Crystals that contain sulfur: calculated volume per atom and density

For 10 crystals that contain sulfur, the volume per atom and density were determined by calculation. The method was SevenNet-0 and the code was SevenNet 0.13.0. Values of the mean atomic mass are derived from the formula rather than from the calculations.

```
crystal    structure  mean atomic mass (u)  volume per atom (Å³)  density (g/cm³)
TaSbS5          I4mm                 66.14                 35.08              3.1
CuSO4          F-43m                 26.60                 19.96              2.2
LiBiS2          R-3m                 70.01                 21.79              5.3
Cr2CuS4     I4_1/amd                 42.25                 17.08              4.1
Lu2SO2         P-3m1                 82.80                 15.37              8.9
CrHgPb2S4     P4/mmm                 99.40                 26.31              6.3
Ni2SeS         P-6m2                 57.10                 14.07              6.7
MnSO4           Cmcm                 25.17                 12.69              3.3
Zn4Se3S           Cm                 66.31                 22.79              4.8
TiS2        I4_1/amd                 37.33                 19.73              3.1
```

- A higher density is, for the most part, accompanied by a higher mean atomic mass.
- Comparing Cr2CuS4 with TaSbS5 illustrates a departure from the trend. With a density of 4.1 g/cm³ against 3.1 g/cm³, Cr2CuS4 might be expected to follow the pattern, yet its mean atomic mass of 42.25 u is lower than the 66.14 u found for TaSbS5.
- The atoms of TaSbS5 take up more room than those of Cr2CuS4 (35.08 Å³ against 17.08 Å³ per atom), and this accounts for its lower density in spite of their greater mass.
- The density is highest for Lu2SO2, at 8.9 g/cm³, and lowest for CuSO4, at 2.2 g/cm³.